The table below lists the volume per atom and formation energy of 12 crystals of three elements, calculated with PBE+D3(BJ) in ABINIT.

| crystal | structure | volume per atom (Å³) | formation energy (eV/atom) |
|---|---|---|---|
| Cs2SiF6 | Fm-3m | 20.04 | -3.2053 |
| Cs2GeF6 | Fm-3m | 20.83 | -2.8007 |
| Cs2BrCl | Heusler | 37.93 | -2.0459 |
| MgSnO2 | P4mm | 17.19 | -1.7531 |
| Cs2SnBr6 | Fm-3m | 35.89 | -1.5152 |
| Cs2SnI6 | Fm-3m | 43.71 | -1.2587 |
| CsClO3 | R3m | 20.17 | -0.8283 |
| Al2SeS | R3m | 22.89 | -0.7819 |
| NaAg3I4 | P-43m | 36.34 | -0.6288 |
| SiGeN2 | P3m1 | 13.22 | -0.5299 |
| Bi2Te2Se | R-3m | 31.73 | -0.3046 |
| SiPbN2 | P3m1 | 15.06 | -0.1578 |

The volume per atom ranges from 13.22 Å³ for SiGeN2 up to 43.71 Å³ for Cs2SnI6. Comparing the volume per atom with the formation energy, we find no clear pattern connecting the two for these crystals. Among the crystals, 3 contain silicon. Their volume per atom averages 16.11 Å³, and that of the others averages 29.63 Å³. A similar volume per atom does not guarantee a similar formation energy. For Cs2SiF6 and CsClO3 the volume per atom is 20.04 Å³ and 20.17 Å³, but the formation energy is -3.2053 eV/atom and -0.8283 eV/atom.